### Formation energy and product of resistivity and mean free path of crystals that contain scandium

Consider the 9 crystals that contain scandium in the table below, whose formation energy and product of resistivity and mean free path have been obtained from PBE calculations run in Quantum ESPRESSO.

```json
[
  {"crystal": "Sc2CuAg", "structure": "Heusler", "formation energy (eV/atom)": -0.2655, "resistivity × mean free path (×10⁻¹⁶ Ω m²)": 10.575},
  {"crystal": "ScAg2", "structure": "I4/mmm", "formation energy (eV/atom)": -0.3172, "resistivity × mean free path (×10⁻¹⁶ Ω m²)": 16.256},
  {"crystal": "ScAl3", "structure": "Cu3Au type", "formation energy (eV/atom)": -0.4642, "resistivity × mean free path (×10⁻¹⁶ Ω m²)": 13.311},
  {"crystal": "MgScB4", "structure": "Immm", "formation energy (eV/atom)": -0.4790, "resistivity × mean free path (×10⁻¹⁶ Ω m²)": 22.222},
  {"crystal": "ScRu", "structure": "CsCl type", "formation energy (eV/atom)": -0.5110, "resistivity × mean free path (×10⁻¹⁶ Ω m²)": 6.359},
  {"crystal": "ScH2", "structure": "fluorite", "formation energy (eV/atom)": -0.6727, "resistivity × mean free path (×10⁻¹⁶ Ω m²)": 12.710},
  {"crystal": "ScAu2", "structure": "I4/mmm", "formation energy (eV/atom)": -0.8380, "resistivity × mean free path (×10⁻¹⁶ Ω m²)": 16.224},
  {"crystal": "ScAs", "structure": "rock salt", "formation energy (eV/atom)": -1.3785, "resistivity × mean free path (×10⁻¹⁶ Ω m²)": 41.756},
  {"crystal": "ScTi2N3", "structure": "Immm", "formation energy (eV/atom)": -1.7941, "resistivity × mean free path (×10⁻¹⁶ Ω m²)": 8.870}
]
```

The product of resistivity and mean free path ranges from 6.359 ×10⁻¹⁶ Ω m² for ScRu up to 41.756 ×10⁻¹⁶ Ω m² for ScAs. Sorting the crystals by product of resistivity and mean free path leaves the formation energy scattered, so within this table the two are not clearly related.